## Results for crystals that contain arsenic: effective electron mass and effective hole mass

The following table holds effective electron mass and effective hole mass of 15 crystals that contain arsenic, as computed with MS2 in GPAW 26.7.0. We take structures that were relaxed beforehand with PBE, not with the method of these calculations. The mean atomic mass follows from the formula of each crystal and is no output of the calculations.

| crystal | electron mass (mₑ) | hole mass (mₑ) | mean atomic mass (u) |
|---|---|---|---|
| B3SbAsP (P3m1) | 0.326 | 0.27 | 43.35 |
| Al3As2P (P3m1) | 0.334 | 0.35 | 43.63 |
| Al4As3P (Amm2) | 0.314 | 0.30 | 45.46 |
| Al8As7P (Pm) | 0.324 | 0.29 | 48.21 |
| Al3InAs2P2 (Pm) | 0.336 | 0.26 | 50.94 |
| Al3SbAsP (P3m1) | 0.349 | 0.28 | 51.43 |
| AlGa2BAs4 (Pm) | 0.210 | 0.17 | 59.62 |
| GaCuAsCl (I2_12_12_1) | 0.101 | 0.91 | 60.91 |
| GaAlAs2 (P3m1) | 0.086 | 0.19 | 61.64 |
| Al2SbAs (R3m) | 0.135 | 0.24 | 62.66 |
| AlGa6As5P2 (Cm) | 0.076 | 0.17 | 62.99 |
| Ga4As3P (Amm2) | 0.057 | 0.13 | 66.83 |
| Ga8As7P (Pm) | 0.046 | 0.11 | 69.58 |
| Ga4In4As3P5 (Cm) | 0.060 | 0.13 | 69.86 |
| AlIn2As2P (Cm) | 0.069 | 0.16 | 72.91 |

- We see a general tendency for a higher mean atomic mass to go with a smaller effective hole mass.
- Compare GaCuAsCl with B3SbAsP: the mean atomic mass of GaCuAsCl is higher (60.91 u against 43.35 u), and still its effective hole mass is larger, at 0.91 mₑ against 0.27 mₑ.
- GaCuAsCl has the largest effective hole mass in the table, at 0.91 mₑ, and Ga8As7P the smallest, at 0.11 mₑ.
- The mean atomic mass hardly separates GaCuAsCl (60.91 u) from GaAlAs2 (61.64 u). The effective hole mass does, with 0.91 mₑ against 0.19 mₑ.

Whether each of these crystals can actually be made does not follow from the calculations, and some are known only on paper.